For 11 crystals of three elements, the longitudinal speed of sound and elastic constant C11 listed here were obtained from calculations with MACE-MPA-0, carried out in MACE.

| crystal | structure | longitudinal speed of sound (km/s) | C11 (GPa) |
|---|---|---|---|
| AgGaS2 | I-42d | 4.26 | 72.75 |
| La4Zr3O12 | R-3 | 5.96 | 277.83 |
| MgHg3S4 | P3m1 | 3.36 | 70.71 |
| In2SbP | P3m1 | 3.86 | 74.99 |
| NbPO5 | P4/nmm | 6.60 | 255.38 |
| Ni4P3S5 | R3 | 6.32 | 176.77 |
| Zr2InB | P6_3/mmc | 4.84 | 137.89 |
| Al2CoRu | P4mm | 6.97 | 319.20 |
| AlGa4Sb5 | I-4 | 4.07 | 78.15 |
| Zr3CN2 | I4/mmm | 8.25 | 466.46 |
| MnCoRh6 | P-6m2 | 5.60 | 394.96 |

Crystals with a higher elastic constant C11 tend, on the whole, to have a higher longitudinal speed of sound as well. An exception is found in MnCoRh6 and NbPO5. The elastic constant C11 of MnCoRh6 is higher (394.96 GPa against 255.38 GPa), but its longitudinal speed of sound, at 5.60 km/s, is lower than that of NbPO5, at 6.60 km/s. The values of longitudinal speed of sound lie between 3.36 km/s, found for MgHg3S4, and 8.25 km/s, found for Zr3CN2.